Results for crystals of space group I4/m: band gap and density

Listed here are the band gap and density of 7 crystals of space group I4/m, as obtained from PBE calculations run in VASP.

```
crystal	band gap (eV)	density (g/cm³)
Cs2ZnPbBr6	1.807	4.65
Na4PtO4	0.000	4.69
MoTeO6	0.614	4.94
Nb4C5	0.000	6.56
Ba2TaBiO6	2.735	7.78
TaPb2BiO6	1.471	9.71
Re5As4	0.000	13.34
```

For this set of crystals, the band gap and the density appear to vary independently of each other.